Below are 13 crystals that contain tantalum. Their density of states near the Fermi level, volume per atom and formation energy come from calculations with r2SCAN+rVV10, run in VASP.

| crystal | DOS within 0.2 eV of the Fermi level (states/eV per atom) | volume per atom (Å³) | formation energy (eV/atom) |
|---|---|---|---|
| Hf2TaNbN4 (Pmm2) | 0.278 | 11.1 | -1.6760 |
| TaRuN (P4/nmm) | 0.578 | 11.9 | -0.7386 |
| TaN (wurtzite) | 0.182 | 12.9 | -0.9813 |
| Ba2TiTaO6 (Fm-3m) | 0.229 | 13.2 | -3.4416 |
| TaNb2WC2 (P3m1) | 0.336 | 13.6 | -0.4830 |
| Ba2ZrTaO6 (Fm-3m) | 0.196 | 14.2 | -3.4929 |
| Ta2Si3Ge (Amm2) | 0.264 | 14.9 | -0.3199 |
| TaVMo (P3m1) | 0.978 | 15.6 | -0.0623 |
| TaWMo (P3m1) | 0.441 | 16.4 | -0.0985 |
| TaPt (CsCl type) | 1.303 | 16.8 | -0.3035 |
| TaCrSe2S2 (P3m1) | 0.475 | 19.3 | -0.7756 |
| TaWTeS3 (P3m1) | 0.428 | 20.5 | -0.8651 |
| Ti2TaSe6 (C2/m) | 0.407 | 22.2 | -1.1831 |

The density of states near the Fermi level is highest for TaPt (1.303 states/eV per atom) and lowest for TaN (0.182 states/eV per atom). Most crystals with a higher density of states near the Fermi level also have a higher formation energy. This is a tendency, not a strict rule. Not every pair fits. Compare TaWTeS3 (density of states near the Fermi level 0.428 states/eV per atom, formation energy -0.8651 eV/atom) with Ta2Si3Ge (density of states near the Fermi level 0.264 states/eV per atom, formation energy -0.3199 eV/atom). The density of states near the Fermi level is higher for TaWTeS3, and yet the formation energy is lower.